# Calculated band gaps of crystals of space group P-3m1 that contain antimony

The table holds calculated band gaps for 6 crystals of space group P-3m1 that contain antimony. The method was r2SCAN, and the program was VASP. Before these calculations, the structures had been relaxed with PBE. Unlike the other values, the mean atomic mass follows directly from the formula.

```
crystal,band gap (eV),mean atomic mass (u)
Mg2CdSb2,0.000,80.91
GdMn2Sb2,0.000,102.13
GeSnSb2,0.000,108.72
Ag3Bi2SbS6,0.446,87.97
CaMg2Sb2,1.172,66.44
SrMg2Sb2,1.343,75.95
```

The band gap and the mean atomic mass mostly move in opposite ways. A crystal with a larger band gap usually has a lower mean atomic mass. The trend fails for Ag3Bi2SbS6 and Mg2CdSb2. Their band gap values are 0.446 eV and 0.000 eV. Their mean atomic mass values are 87.97 u and 80.91 u. The mean atomic mass of Ag3Bi2SbS6 is higher, although its band gap is larger.